In this section we look at 20 sheets that contain molybdenum, whose mean nearest-neighbour distance and work function were calculated with PBE in VASP 6.6.1 and are given in the table below.

```
crystal	mean nearest-neighbour distance (Å)	work function (eV)
TaNbMo2S8	2.4334	6.0
Nb2MoSnS8	2.4613	5.9
Ta4MoS10	2.4583	5.9
NbWMoS6	2.4244	5.8
MoSnSe2S2	2.5004	5.8
V2ReMoS8	2.3613	5.8
ZrMoSe4	2.5964	5.6
TaMoSe2S2	2.4759	5.6
TiMoSe4	2.5490	5.6
ZrHfMoSe6	2.6275	5.3
CrMoGe2S6	2.3161	5.2
TiMoSe2S2	2.4652	5.2
TiMoTe4	2.7563	5.1
CoMoSe2S2	2.3482	4.9
TiMoTe3Se	2.6578	4.8
Zr2HfMoTe8	2.8419	4.8
WMoTe4	2.7372	4.5
ReMoSe2S2	2.4378	4.3
ReWMo2Se8	2.5279	4.0
ReWMoS6	2.4060	4.0
```

With 2.4583 Å and 2.4378 Å, Ta4MoS10 and ReMoSe2S2 hardly differ in mean nearest-neighbour distance, and yet the work function of Ta4MoS10, 5.9 eV, is clearly distinct from that of ReMoSe2S2, 4.3 eV. Within this set of crystals, the mean nearest-neighbour distance and the work function vary without any clear connection between them. Splitting the table into the 4 crystals that contain rhenium and those that do not, we find mean values of the work function of 4.5 eV and 5.4 eV respectively.